# Overview of the calculated mean nearest-neighbour distance and formation energy of crystals of space group P-4

Listed below are the mean nearest-neighbour distance and formation energy of 21 crystals of space group P-4, as calculated with PBEsol using VASP. Mean atomic masses were obtained from the chemical formulas rather than from the calculations.

```
crystal         mean nearest-neighbour distance (Å)  mean atomic mass (u)  formation energy (eV/atom)
Ti3SnTe8                                      2.714                 106.9                       -0.41
CdPbAsP                                       2.598                 106.4                        0.10
ZnSnAsP                                       2.434                  72.5                       -0.16
Na6AsPS8                                      2.392                  31.3                       -0.84
Ge3SnSe8                                      2.389                  80.7                       -0.23
Na3LiGa4S8                                    2.375                  38.2                       -0.97
Ta3VSe10                                      2.339                  98.8                       -0.33
NaLi3Ga4S8                                    2.334                  36.2                       -1.01
ZnSiAsP                                       2.323                  49.8                       -0.23
Si3SnSe8                                      2.310                  69.6                       -0.37
ZnHgSiSe2S2                                   2.291                  73.7                       -0.47
Ta3VS10                                       2.210                  65.3                       -0.60
Sr3CaHf2Sn2O12                                2.152                  54.5                       -2.93
Sr3CaTi2Pb2O12                                2.087                  50.3                       -2.51
La2Y2Sc3AlO12                                 2.055                  40.5                       -3.50
Ti3SnO8                                       1.813                  32.5                       -2.61
Ta3VO10                                       1.801                  53.8                       -2.73
V2WMoO10                                      1.730                  38.7                       -2.20
TaNb2PO10                                     1.721                  39.8                       -2.60
Si3SnO8                                       1.654                  27.6                       -2.48
TiSi3O8                                       1.638                  21.7                       -2.91
```

The mean nearest-neighbour distances and formation energies in the table are broadly correlated: crystals with a larger mean nearest-neighbour distance mostly show a higher formation energy. An exception to this trend is Sr3CaHf2Sn2O12: its mean nearest-neighbour distance is larger than that of Si3SnO8 (2.152 Å vs 1.654 Å), yet its formation energy is lower (-2.93 eV/atom vs -2.48 eV/atom). The formation energy increases steadily in the series Ta3VO10 -2.73 eV/atom, Ta3VS10 -0.60 eV/atom, Ta3VSe10 -0.33 eV/atom, where a single element is replaced by successively heavier members of its group. The formation energy is highest for CdPbAsP (0.10 eV/atom) and lowest for La2Y2Sc3AlO12 (-3.50 eV/atom).